## Data on crystals that contain oxygen: band gap and net spin moment per atom

The following data cover 11 crystals that contain oxygen. Their band gap and net spin moment per atom were calculated with PBE+U, using VASP 6.6.1. The structures used had previously been relaxed with PBE.

```
crystal    structure  band gap (eV)  net moment per atom (μB)
TaIr2RuO8       Cmm2           0.00                     0.066
VIr2RuO8        Cmm2           0.00                     0.025
LaNi2BO6         R32           0.00                     0.200
La2AlRuO6     P4/mmm           0.00                     0.085
Sr2NbVO6      P4/mmm           0.00                     0.200
Nb2VWO8         C2/m           0.00                     0.147
SrCaCr2O4     I4/mmm           0.00                     0.998
YMn2O4          C2/c           1.20                     1.286
LaCr2BO6         R32           1.43                     0.600
LaGd3O6           Pm           3.83                     2.100
Gd2O3           R-3c           3.89                     2.800
```

- There is a general tendency for a larger net spin moment per atom to be accompanied by a larger band gap.
- The tendency does not hold for SrCaCr2O4 and LaCr2BO6. Here the crystal with the larger net spin moment per atom, SrCaCr2O4 (0.998 μB against 0.600 μB), has the smaller band gap (0.00 eV against 1.43 eV).
- Taking the 3 crystals that contain ruthenium separately gives a mean net spin moment per atom of 0.059 μB, while the remaining crystals average 1.041 μB.

The calculations do not indicate whether all the crystals can be prepared, and some have so far existed only on paper.